I ran r2SCAN calculations in VASP 6.6.1 for 8 crystals of space group Cmmm and collected their heat capacity at 300 K and Young's modulus in the table below.

| crystal | isobaric heat capacity at 300 K (J/(K·mol of atoms)) | Young's modulus (GPa) |
|---|---|---|
| Si3GeO8 | 14.54 | 497.24 |
| Si3SnO8 | 15.39 | 434.55 |
| Si2GeSnO8 | 16.11 | 399.38 |
| AlMo | 22.86 | 232.73 |
| NbAl | 22.96 | 191.30 |
| VMo | 23.49 | 194.50 |
| NbMo | 23.88 | 192.83 |
| TaMo | 24.25 | 214.00 |

On the whole, the heat capacity at 300 K is lower where the Young's modulus is higher. TaMo and NbAl go against this. TaMo has the higher Young's modulus of the two, 214.00 GPa compared with 191.30 GPa, but its heat capacity at 300 K, 24.25 J/(K·mol of atoms), is higher than the 22.96 J/(K·mol of atoms) of NbAl. Taking only the 3 crystals that contain oxygen, I get a mean Young's modulus of 443.72 GPa, against 205.07 GPa for all other entries.